Using UPET at the PET-OMAD-S level, we calculated the minimum optical phonon frequency, maximum zone-centre phonon frequency without LO shift and density of 6 crystals of space group P-4m2 that contain lead. The values are listed below.

| crystal | min. optical phonon at Γ (cm⁻¹) | max. phonon at Γ, no LO shift (cm⁻¹) | density (g/cm³) |
|---|---|---|---|
| Si5Ge6Pb | 17 | 390 | 4.78 |
| Si3Pb | 73 | 439 | 5.01 |
| ZnPbS2 | 47 | 282 | 5.41 |
| SiPbC2 | 183 | 678 | 7.82 |
| SnPbC2 | 104 | 584 | 8.53 |
| GePbC2 | 122 | 639 | 8.54 |

As the density becomes higher, the minimum optical phonon frequency mostly becomes higher too, with some exceptions. ZnPbS2 and Si3Pb go against this tendency. The density is higher for ZnPbS2 (5.41 g/cm³) than for Si3Pb (5.01 g/cm³), whereas the minimum optical phonon frequency of ZnPbS2, 47 cm⁻¹, is lower than that of Si3Pb, 73 cm⁻¹. GePbC2 has the highest density in the table, at 8.54 g/cm³, whereas the lowest density belongs to Si5Ge6Pb, at 4.78 g/cm³.